Calculations with G0W0@r2SCAN in VASP have given us the minimum direct gaps of 8 crystals of space group C2, which are set out in the table below. We took the crystal structures as relaxed earlier with HSE06. No calculation stands behind the mean atomic mass, which we obtained from the formula of each crystal.

```json
[
  {"crystal": "In2Ag2TeSe3", "minimum direct gap (eV)": 0.83, "mean atomic mass (u)": 101.24},
  {"crystal": "Ga2Ag2TeSe3", "minimum direct gap (eV)": 1.35, "mean atomic mass (u)": 89.96},
  {"crystal": "Al2Ag2TeSe3", "minimum direct gap (eV)": 2.36, "mean atomic mass (u)": 79.28},
  {"crystal": "Na2BiSbO4", "minimum direct gap (eV)": 2.53, "mean atomic mass (u)": 55.09},
  {"crystal": "Hf3Si3N8", "minimum direct gap (eV)": 2.92, "mean atomic mass (u)": 52.27},
  {"crystal": "Si3Sn3N8", "minimum direct gap (eV)": 3.01, "mean atomic mass (u)": 39.46},
  {"crystal": "TaNb3Ga4O16", "minimum direct gap (eV)": 5.05, "mean atomic mass (u)": 41.44},
  {"crystal": "Si3Ge3N8", "minimum direct gap (eV)": 5.13, "mean atomic mass (u)": 29.59}
]
```

Among these crystals, Si3Ge3N8 has the largest minimum direct gap, at 5.13 eV, while In2Ag2TeSe3 has the smallest, at 0.83 eV. There is a general tendency for the minimum direct gap to be smaller where the mean atomic mass is higher, even if not every crystal follows it. Against this trend, TaNb3Ga4O16 combines a higher mean atomic mass than Si3Sn3N8 (41.44 u versus 39.46 u) with a minimum direct gap that is larger (5.05 eV versus 3.01 eV). On average, the minimum direct gap is 1.51 eV among the 3 crystals that contain selenium, compared with 3.73 eV among the rest of the table. Along Al2Ag2TeSe3 2.36 eV, Ga2Ag2TeSe3 1.35 eV, In2Ag2TeSe3 0.83 eV, where only one element is replaced by the next one down its group, each step brings a drop in the minimum direct gap.